Using the unnamed code with PBEsol, we obtained the Debye temperature and band gap of 16 crystals of space group Pnnm, listed below.

| crystal | elastic Debye temperature (K) | band gap (eV) |
|---|---|---|
| CaF2 | 392.73 | 6.84 |
| InSe | 195.61 | 0.27 |
| MgNb2S4 | 456.91 | 0.42 |
| PtSi2 | 377.76 | 0.00 |
| Co2C | 616.38 | 0.00 |
| CaBr2 | 181.15 | 4.51 |
| Pt2B | 271.84 | 0.00 |
| PtGe2 | 297.34 | 0.00 |
| MgCl2 | 355.91 | 4.78 |
| RuP2 | 655.72 | 0.46 |
| CaCl2 | 258.05 | 5.36 |
| HfMoN2 | 604.08 | 0.00 |
| NiSe2 | 294.89 | 0.00 |
| OsP2 | 557.93 | 0.78 |
| LiCr3O8 | 510.80 | 0.41 |
| Rh2B | 379.61 | 0.00 |

No clear trend links the Debye temperature to the band gap within this table.